Progress table: minimum direct gap and electron affinity of sheets that contain bismuth

Below are the minimum direct gap and electron affinity for 9 sheets that contain bismuth. I obtained every value from HSE06 calculations run in VASP 6.6.1. The crystal structures used here had already been relaxed with PBE before I ran these calculations.

| crystal | minimum direct gap (eV) | electron affinity (eV) |
|---|---|---|
| Bi2SeS2 | 1.961 | 3.672 |
| Bi4Se3S3 | 1.788 | 5.129 |
| Bi4Te3Se3 | 1.755 | 4.731 |
| Bi6Te6Se2S | 1.719 | 4.504 |
| GeBiSbS4 | 1.714 | 4.747 |
| PbBi2Te4 | 1.635 | 4.397 |
| GeBiSbSe4 | 1.416 | 4.676 |
| BiAs3Te4Se2 | 1.402 | 4.365 |
| Bi4Te3O3 | 1.093 | 4.604 |

The values of electron affinity do not follow the minimum direct gap in any obvious way. Averaged over the 4 crystals that contain sulfur, the minimum direct gap is 1.796 eV. For the rest it is 1.460 eV. I find the largest minimum direct gap for Bi2SeS2, at 1.961 eV, and the smallest minimum direct gap for Bi4Te3O3, at 1.093 eV.